The table lists the density of states near the Fermi level and degree of spin polarisation near the Fermi level of 7 crystals that contain iron, calculated with AM05 in SIESTA. The crystal structures were relaxed beforehand with PBE. The column of mean atomic mass is derived from the formula alone.

```
crystal           structure  DOS within 0.2 eV of the Fermi level (states/eV per atom)  degree of spin polarisation (%)  mean atomic mass (u)
Fe2NiRu              P4/mmm                                                        1.8                               24                  67.9
LuFeTe3    cubic perovskite                                                        1.3                               52                 122.7
LaFeTe3    cubic perovskite                                                        1.4                               66                 115.5
FeNi2                I4/mmm                                                        0.9                               59                  57.7
CaFe2PbO6            P4/mmm                                                        0.2                               23                  45.5
YFeTe3     cubic perovskite                                                        1.4                               62                 105.5
TiFeB2               Pmn2_1                                                        0.6                                7                  31.3
```

Crystals with a higher degree of spin polarisation near the Fermi level tend to have a higher mean atomic mass as well. The trend does not hold for YFeTe3 and LuFeTe3. Although the degree of spin polarisation near the Fermi level of YFeTe3 is higher (62 % versus 52 %), its mean atomic mass, 105.5 u, is lower than that of LuFeTe3, 122.7 u.